Results for films that contain nitrogen: work function and density of states near the Fermi level

The table lists 8 films that contain nitrogen with their work function and density of states near the Fermi level. All values were calculated with RPBE in VASP. The structures used here were relaxed with PBEsol before these calculations were made.

| crystal | crystal structure | film | work function (eV) | DOS within 0.2 eV of the Fermi level (states/eV per atom) |
|---|---|---|---|---|
| TaN(10-10) | P-62m | 16.5 Å | 4.3 | 0.24 |
| ScN(110) | rock salt | 4.7 Å | 3.1 | 0.26 |
| Zr3CN2(10-10) | P-3m1 | 11.3 Å | 3.4 | 0.32 |
| ZrTiN2(010) | Pmmn | 8.8 Å | 2.2 | 0.43 |
| TaNbCN(11-20) | R3m | 9.4 Å | 3.7 | 0.45 |
| HfTiN2(11-20) | P-6m2 | 9.1 Å | 3.7 | 0.59 |
| WMoN2(110) | Pmm2 | 9.1 Å | 3.7 | 0.66 |
| HfTiN(010) | Cmmm | 11.2 Å | 3.4 | 0.83 |

At the top of the range in density of states near the Fermi level is HfTiN(010), with 0.83 states/eV per atom. At the bottom is TaN(10-10), with 0.24 states/eV per atom. No clear link between the density of states near the Fermi level and the work function appears in these results. The mean density of states near the Fermi level is 0.62 states/eV per atom for the 3 crystals that contain titanium, and 0.39 states/eV per atom for the others.